## The lattice parameter a and density of states near the Fermi level of crystals with the rock-salt structure that contain nitrogen

Each row of the table is one of 6 crystals with the rock-salt structure that contain nitrogen. The lattice parameter a and density of states near the Fermi level are given for each. The calculations used SCAN and were run in VASP.

<table>
<tr><th>crystal</th><th>a (Å)</th><th>DOS within 0.2 eV of the Fermi level (states/eV per atom)</th></tr>
<tr><td>TmN</td><td>4.795</td><td>2.2</td></tr>
<tr><td>ZrN</td><td>4.585</td><td>0.3</td></tr>
<tr><td>HfN</td><td>4.497</td><td>0.3</td></tr>
<tr><td>TaN</td><td>4.383</td><td>0.4</td></tr>
<tr><td>TiN</td><td>4.235</td><td>0.4</td></tr>
<tr><td>VN</td><td>4.096</td><td>0.8</td></tr>
</table>

Look at the density of states near the Fermi level and lattice parameter a columns side by side. No clear trend appears in this set. Here is a series: TiN 4.235 Å, ZrN 4.585 Å, HfN 4.497 Å. Going down the group, the lattice parameter a goes up at some steps and down at others.